Results for crystals of space group Pmmn: formation energy and volume per atom

Below are 10 crystals of space group Pmmn with their formation energy and volume per atom. All values come from LDA calculations run in Quantum ESPRESSO.

| crystal | formation energy (eV/atom) | volume per atom (Å³) |
|---|---|---|
| ScAlN2 | -1.884 | 9.564 |
| ZrTiO4 | -3.539 | 10.082 |
| Ti3Cu2Ag | -0.120 | 14.149 |
| ZrGeO4 | -2.693 | 10.213 |
| Ti3AlCu2 | -0.215 | 14.012 |
| ScInN2 | -1.146 | 11.527 |
| ZrTiSi4 | -0.710 | 14.831 |
| Ag2PdSn | -0.223 | 16.543 |
| AlNi | -0.623 | 11.525 |
| YScN2 | -2.154 | 12.446 |

The highest formation energy in the table belongs to Ti3Cu2Ag (-0.120 eV/atom), the lowest to ZrTiO4 (-3.539 eV/atom). The volume per atom and the formation energy tend to rise together: where the volume per atom is larger, the formation energy is usually higher.

ZrGeO4 goes against this tendency. Its volume per atom is larger than that of ScAlN2 (10.213 Å³ against 9.564 Å³), yet its formation energy is lower (-2.693 eV/atom against -1.884 eV/atom). The same happens for ZrTiSi4 compared with Ti3AlCu2. With 14.831 Å³ against 14.012 Å³, ZrTiSi4 has the larger volume per atom of the two, while its formation energy (-0.710 eV/atom) is lower than that of Ti3AlCu2 (-0.215 eV/atom). The mean formation energy is -2.314 eV/atom for the 3 crystals that contain zirconium and -0.909 eV/atom for all others.